The following table gives the work function, mean nearest-neighbour distance and surface energy of 6 films with (11-20) faces, as calculated in GPAW with PBEsol.

```
crystal         crystal structure   film  work function (eV)  mean nearest-neighbour distance (Å)  surface energy (J/m²)
TaN(11-20)                WC type  8.8 Å                4.49                                 2.15                  3.486
Co3Ge2(11-20)               P-6m2  3.9 Å                4.86                                 2.39                  1.617
Ti2SiGe(11-20)              P-6m2  3.5 Å                4.47                                 2.48                  1.602
InAu2Bi(11-20)              P-6m2  4.4 Å                4.19                                 2.78                  0.667
ZnCrTe2(11-20)               R-3m  7.9 Å                4.28                                 2.67                  0.565
Tl(11-20)                     hcp  8.6 Å                3.64                                 3.27                  0.405
```

The surface energy and the mean nearest-neighbour distance mostly move in opposite directions. A crystal with a higher surface energy usually has a smaller mean nearest-neighbour distance. Comparing InAu2Bi(11-20) with ZnCrTe2(11-20) shows an exception. The surface energy of InAu2Bi(11-20) is higher (0.667 J/m² against 0.565 J/m²), while its mean nearest-neighbour distance is larger (2.78 Å against 2.67 Å).